revPBE calculations in SIESTA supplied the effective electron mass and band gap of the 7 crystals that contain barium in the following table. Geometries were taken from a prior relaxation with PBEsol. Unlike the other quantities, the mean atomic mass requires no calculation beyond the formula. It is common for revPBE to give band gaps below the measured values.

```
crystal	electron mass (mₑ)	band gap (eV)	mean atomic mass (u)
BaZrAl2O6 (I-42m)	2.1	3.06	38
BaHfAl2O6 (I-42m)	1.7	3.53	47
BaTiO3 (R3m)	0.9	2.25	47
Ba2TaAlO6 (P4/mmm)	0.4	0.90	58
Ba2TiPbO6 (P4/mmm)	0.3	0.63	63
Ba2ZrPbO6 (P4/mmm)	0.2	0.39	67
Ba2HfPbO6 (P4/mmm)	0.2	0.35	76
```

BaHfAl2O6 shows the largest band gap in the table (3.53 eV), Ba2HfPbO6 the smallest (0.35 eV). The band gap and the effective electron mass broadly go together: crystals whose band gap is larger mostly have a larger effective electron mass. The tendency fails for BaHfAl2O6 relative to BaZrAl2O6: the band gap is larger for BaHfAl2O6 (3.53 eV, as against 3.06 eV), whereas the effective electron mass is smaller (1.7 mₑ, as against 2.1 mₑ). Replacing one element by the next member down its group lowers the band gap each time (Ba2TiPbO6 0.63 eV, Ba2ZrPbO6 0.39 eV, Ba2HfPbO6 0.35 eV).